The table below lists the volume per atom and density of 9 crystals that contain calcium, as calculated with rigid-ion Morse in LAMMPS. No calculation enters the mean atomic mass, which is determined by the formula of each crystal.

| crystal | structure | volume per atom (Å³) | mean atomic mass (u) | density (g/cm³) |
|---|---|---|---|---|
| CaLi2SiO4 | I-42m | 10.45 | 18.3 | 2.901 |
| Ca4Al6O13 | I-43m | 14.61 | 23.1 | 2.620 |
| Ca3SiO5 | R3m | 13.98 | 25.4 | 3.014 |
| Ca4ZnO5 | I4/m | 12.78 | 30.6 | 3.971 |
| Ca2ZrTiO6 | Fm-3m | 12.64 | 31.5 | 4.140 |
| Ca2SnO4 | I4/mmm | 13.70 | 37.6 | 4.552 |
| CaSn2O5 | C2/c | 14.23 | 44.7 | 5.216 |
| SrCaSn2O6 | Pmma | 12.94 | 46.1 | 5.916 |
| BaCaSn2O6 | P4mm | 13.52 | 51.1 | 6.272 |

No consistent relation between the mean atomic mass and the volume per atom can be seen in these data. At the upper end of the volume per atom values stands Ca4Al6O13, with 14.61 Å³. At the lower end stands CaLi2SiO4, with 10.45 Å³.